For 9 crystals of three elements, the effective hole mass and effective electron mass were calculated with PBE+D3(BJ). The calculations were performed with VASP, and the results are collected in the table. Structural relaxation was carried out with r2SCAN before the calculations reported here.

```json
[
  {"crystal": "Ca3ZnF8 (Pm-3m)", "hole mass (mₑ)": 3.0, "electron mass (mₑ)": 0.58},
  {"crystal": "CaZn3F8 (Pm-3m)", "hole mass (mₑ)": 2.2, "electron mass (mₑ)": 0.44},
  {"crystal": "Al3AsP2 (P3m1)", "hole mass (mₑ)": 0.3, "electron mass (mₑ)": 0.33},
  {"crystal": "Al2AsP (R3m)", "hole mass (mₑ)": 0.3, "electron mass (mₑ)": 0.32},
  {"crystal": "AlInS3 (Cc)", "hole mass (mₑ)": 1.4, "electron mass (mₑ)": 0.31},
  {"crystal": "CsPbBr3 (cubic perovskite)", "hole mass (mₑ)": 0.2, "electron mass (mₑ)": 0.21},
  {"crystal": "CsPbI3 (cubic perovskite)", "hole mass (mₑ)": 0.1, "electron mass (mₑ)": 0.17},
  {"crystal": "Ga2HgSe4 (I-4)", "hole mass (mₑ)": 0.2, "electron mass (mₑ)": 0.11},
  {"crystal": "Al4Sb3As (R3m)", "hole mass (mₑ)": 0.2, "electron mass (mₑ)": 0.11}
]
```

In general, a larger effective electron mass is accompanied by a larger effective hole mass. This trend is not followed by Al3AsP2 and AlInS3. For Al3AsP2, the effective electron mass is 0.33 mₑ and the effective hole mass is 0.3 mₑ, while for AlInS3 they are 0.31 mₑ and 1.4 mₑ. Thus the effective electron mass of Al3AsP2 is larger, but its effective hole mass is smaller.